# Crystals of three elements: calculated maximum zone-centre phonon frequency without LO shift and minimum optical phonon frequency

This entry collects maximum zone-centre phonon frequency without LO shift and minimum optical phonon frequency for 9 crystals of three elements. The values come from PET-OMat-S calculations carried out in UPET.

| crystal | max. phonon at Γ, no LO shift (cm⁻¹) | min. optical phonon at Γ (cm⁻¹) |
|---|---|---|
| RbLaSi4 (Pmmm) | 459.0 | 59.0 |
| Fe2CoSi (F-43m) | 318.3 | 256.4 |
| La5Pb3C (P6_3/mcm) | 421.2 | -28.4 |
| TaNbTe8 (P422) | 211.8 | 59.5 |
| KNiS2 (C2/c) | 355.1 | 69.4 |
| Cu2AuSn (Pmmn) | 184.7 | 39.9 |
| Si5GeN8 (I-4) | 920.8 | 224.6 |
| TiNi4Mo (C2/m) | 273.7 | 133.4 |
| BaTiO3 (P6_3/mmc) | 739.7 | -175.8 |

The minimum optical phonon frequency ranges from -175.8 cm⁻¹ for BaTiO3 to 256.4 cm⁻¹ for Fe2CoSi. No clear trend links the minimum optical phonon frequency to the maximum zone-centre phonon frequency without LO shift among these crystals. Among the 3 crystals that contain silicon, the minimum optical phonon frequency averages 180.0 cm⁻¹. Among the remaining crystals it averages 16.3 cm⁻¹. Negative frequencies in the table stand for imaginary modes. Where one appears, the structure is unstable as given.